For 10 point defects in crystals that contain tantalum, we calculated distance to the site's neighbours and change in volume per atom with PBE, using Quantum ESPRESSO 7.5. The results are given in the following table.

```
crystal    crystal structure                      defect  mean distance to neighbours (Å)  change in volume (%)
TaWSi2C4                P3m1   N-doped, cell of 32 atoms                           1.9937                 −0.70
TaNb2V3N6              P-6m2                     16.7% C                           2.2029                  0.98
HfTaNb2C4               Cmmm                       25% O                           2.3596                  0.50
Ta2NbVO10                 Pm                       10% N                           2.0203                  0.93
Ta                       bcc                    12.5% Mo                           2.8555                 −1.83
TaNbAl10                P312                     2.5% Sn                           2.9371                  1.28
YTaO4                   P2/c  Zr-doped, cell of 24 atoms                           2.2939                 −2.08
Y2TaNbO8                  C2  Zr-doped, cell of 24 atoms                           2.2581                 −2.66
Ta2Nb3N5                Amm2                       20% C                           2.2400                  0.96
Ta2NbSiC2               I4mm  Mo-doped, cell of 30 atoms                           2.1797                 −0.62
```

In this table, the change in volume per atom and the distance to the site's neighbours show no clear relation to each other. If the table is split into the 7 crystals that contain niobium and the remainder, the mean change in volume per atom is 0.20 % in the first group and −1.54 % in the second. Among these crystals, TaNbAl10 with 2.5% Sn has the largest change in volume per atom (1.28 %), while Zr-doped Y2TaNbO8 has the smallest (−2.66 %).